This table covers 13 crystals of space group Amm2. The columns give bulk modulus and density, calculated with PET-OMat-S in UPET 0.3.1.

```json
[
  {"crystal": "TaNbN2", "bulk modulus (GPa)": 331.5, "density (g/cm³)": 11.358},
  {"crystal": "PtIrRuMo3", "bulk modulus (GPa)": 257.7, "density (g/cm³)": 14.271},
  {"crystal": "Zr3HfCN3", "bulk modulus (GPa)": 235.3, "density (g/cm³)": 8.575},
  {"crystal": "Ni2Pt4Si3", "bulk modulus (GPa)": 192.8, "density (g/cm³)": 13.307},
  {"crystal": "TaMoSi3Ge", "bulk modulus (GPa)": 177.4, "density (g/cm³)": 8.238},
  {"crystal": "ZrHf2MoO8", "bulk modulus (GPa)": 175.4, "density (g/cm³)": 8.427},
  {"crystal": "Co9Rh", "bulk modulus (GPa)": 149.0, "density (g/cm³)": 9.375},
  {"crystal": "TiAl4Mo", "bulk modulus (GPa)": 118.3, "density (g/cm³)": 4.485},
  {"crystal": "MgZnCd2O4", "bulk modulus (GPa)": 104.6, "density (g/cm³)": 5.414},
  {"crystal": "Zn3GaNi3Pb", "bulk modulus (GPa)": 89.1, "density (g/cm³)": 9.219},
  {"crystal": "Cd3NiS4", "bulk modulus (GPa)": 53.6, "density (g/cm³)": 4.620},
  {"crystal": "Ga3InSb3As", "bulk modulus (GPa)": 44.4, "density (g/cm³)": 5.301},
  {"crystal": "SrZrGa2Pb2", "bulk modulus (GPa)": 39.8, "density (g/cm³)": 7.433}
]
```

- PtIrRuMo3 has the highest density in the table, 14.271 g/cm³. The lowest density belongs to TiAl4Mo, with 4.485 g/cm³.
- Sorted by density, the crystals show a mostly rising bulk modulus. A crystal with a higher density usually has a higher bulk modulus.
- SrZrGa2Pb2 does not follow this. Its density is higher than that of TiAl4Mo, 7.433 g/cm³ against 4.485 g/cm³. Yet its bulk modulus is lower: 39.8 GPa against 118.3 GPa.